The substitution energy and maximum gap near the Fermi level of point defects in crystals that contain selenium from calculation

For each of 8 point defects in crystals that contain selenium, the table gives the substitution energy and maximum gap near the Fermi level as calculated with PBE+D3(BJ) in GPAW.

```
crystal      crystal structure                                                                defect  substitution energy (eV)  max. gap near the Fermi level (eV)
GaIn3Se2S2                P3m1                                            As-doped, cell of 32 atoms                       1.8                                0.27
SnSeS                   P6_3mc  P-doped, +0.75% biaxial strain in the (0001) plane, cell of 24 atoms                       1.9                                0.28
WMoSeS3                   P3m1                                             I-doped, cell of 24 atoms                       1.6                                0.35
Sn3SeS5                   P3m1                                            As-doped, cell of 36 atoms                       1.8                                0.49
Mo4Te3Se2S3                 Cm                                             I-doped, cell of 24 atoms                       0.6                                0.51
WMoSe4                   P-6m2  Cl-doped, −1.6% biaxial strain in the (0001) plane, cell of 24 atoms                       0.7                                0.59
MoTeSe                   P-6m2                                             W-doped, cell of 24 atoms                       0.6                                0.61
Sb2TeSeS                   R3m                                            Zn-doped, cell of 35 atoms                      -0.2                                0.62
```

In this set, P-doped SnSeS has the highest substitution energy and Zn-doped Sb2TeSeS the lowest substitution energy, with values of 1.9 eV and -0.2 eV. Where the maximum gap near the Fermi level is larger, the substitution energy is mostly lower.

Against this trend, P-doped SnSeS has a substitution energy of 1.9 eV, which is higher than the 1.8 eV of As-doped GaIn3Se2S2, although its maximum gap near the Fermi level of 0.28 eV is larger than the 0.27 eV of As-doped GaIn3Se2S2. The mean substitution energy is 0.3 eV for the 3 crystals that contain tellurium and 1.6 eV for all other crystals in the table. All defects here are neutral. Their energies refer to atoms exchanged with the pure elements.